This table contains 12 point defects in crystals that contain carbon and their outward shift of the neighbours, maximum shift of a host atom and defect formation energy, each calculated with PET-OMat-S in UPET.

| crystal | crystal structure | defect | mean outward shift of neighbours (Å) | max. shift of a host atom (Å) | defect formation energy (eV) |
|---|---|---|---|---|---|
| Si3Ge2C | Imm2 | C vacancy, cell of 29 atoms | -0.09 | 0.4 | 0.795 |
| Si4Ge3C | Pm | C vacancy (site 2 of 2), cell of 31 atoms | 0.01 | 0.4 | 0.469 |
| SiGe2C | P3m1 | Ge-on-C antisite, cell of 36 atoms | 0.30 | 0.3 | -1.538 |
| Si5SnC6 | C2 | C-on-Si antisite (site 1 of 3), cell of 36 atoms | -0.22 | 0.2 | 3.888 |
| Nb5C2N3 | Cm | Nb vacancy (site 5 of 5), cell of 29 atoms | 0.16 | 0.2 | 4.705 |
| Hf3TiC4 | C2/m | Hf vacancy (site 2 of 2), cell of 31 atoms | 0.12 | 0.2 | 8.783 |
| Ti3SiC2 | P6_3/mmc | C-on-Si antisite, cell of 48 atoms | -0.05 | 0.1 | 2.666 |
| Ti2Ta2C3 | R3m | C vacancy (site 3 of 3), cell of 27 atoms | 0.02 | 0.1 | 0.881 |
| Si3GeC2 | Cmc2_1 | Ge-on-Si antisite (site 2 of 3), cell of 24 atoms | 0.08 | 0.1 | 0.735 |
| Zr2CN | P4/mmm | C vacancy, cell of 31 atoms | 0.08 | 0.1 | 1.432 |
| Zr2HfCN2 | P-3m1 | N-on-C antisite, cell of 24 atoms | 0.01 | 0.0 | -1.626 |
| Ti4C3N | R-3m | N-on-C antisite (site 2 of 2), cell of 32 atoms | 0.00 | 0.0 | -2.070 |

At 0.30 Å, the outward shift of the neighbours of the Ge-on-C antisite in SiGe2C is the largest in the set. That of the C-on-Si antisite in Si5SnC6, -0.22 Å, is the smallest. Sorting by the outward shift of the neighbours does not bring the defect formation energy into any recognizable order.

Only neutral defects are treated, and atoms removed or added are taken from or given to the pure elements.